Each row of the table is one of 10 crystals that contain mercury. The columns give the volume per atom and formation energy. All entries were obtained with PBE+D3 in VASP. Calculations of this kind leave open whether each crystal can be made. Some of the crystals exist only on paper.

| crystal | structure | volume per atom (Å³) | formation energy (eV/atom) |
|---|---|---|---|
| Sr3Hg | Fm-3m | 38.976 | −0.06 |
| ZnCd2Hg2Te5 | Imm2 | 33.599 | −0.28 |
| Ca4Li2CdHg | R-3m | 27.515 | −0.29 |
| Cd3Hg3Se5S | P3m1 | 28.438 | −0.39 |
| CaHgBi | half-Heusler | 31.024 | −0.41 |
| LaHg | CsCl type | 28.721 | −0.49 |
| ZnCd2Hg2S5 | Imm2 | 24.183 | −0.51 |
| Sr2HgP2 | Ibam | 27.123 | −0.77 |
| CsHgCl3 | cubic perovskite | 30.894 | −1.32 |
| Mg4HgO5 | Immm | 10.604 | −2.19 |

In most pairs of crystals, the one with the higher formation energy also has the larger volume per atom. Ca4Li2CdHg does not fit this pattern when set beside CsHgCl3. Its formation energy is higher, −0.29 eV/atom against −1.32 eV/atom. Its volume per atom is smaller, 27.515 Å³ against 30.894 Å³.